Computed work function and density of states near the Fermi level for films that contain arsenic

This entry collects 7 films that contain arsenic. For each one I list the work function and density of states near the Fermi level, calculated in SIESTA 5.4.2 at the PW91 level. Before these runs, the structures were relaxed with PBEsol.

```
crystal,crystal structure,film,work function (eV),DOS within 0.2 eV of the Fermi level (states/eV per atom)
CsFe2As2(101),I4/mmm,7.2 Å,3.32,0.75
BaRh2AsP(100),I4mm,5.9 Å,3.54,0.69
KMnCoAs2(100),I-4m2,7.6 Å,3.58,0.38
BaCo2As2(101),I4/mmm,11.1 Å,3.64,0.81
Fe2Ni2AsP(11-20),R-3m,3.7 Å,4.27,0.57
Nb2AsP(100),Imm2,5.0 Å,4.35,0.79
NiAs2(111),fluorite,10.0 Å,4.73,0.43
```

Sorting by the density of states near the Fermi level does not bring the work function into any recognisable order. I get the lowest density of states near the Fermi level for KMnCoAs2(100) (0.38 states/eV per atom) and the highest density of states near the Fermi level for BaCo2As2(101) (0.81 states/eV per atom).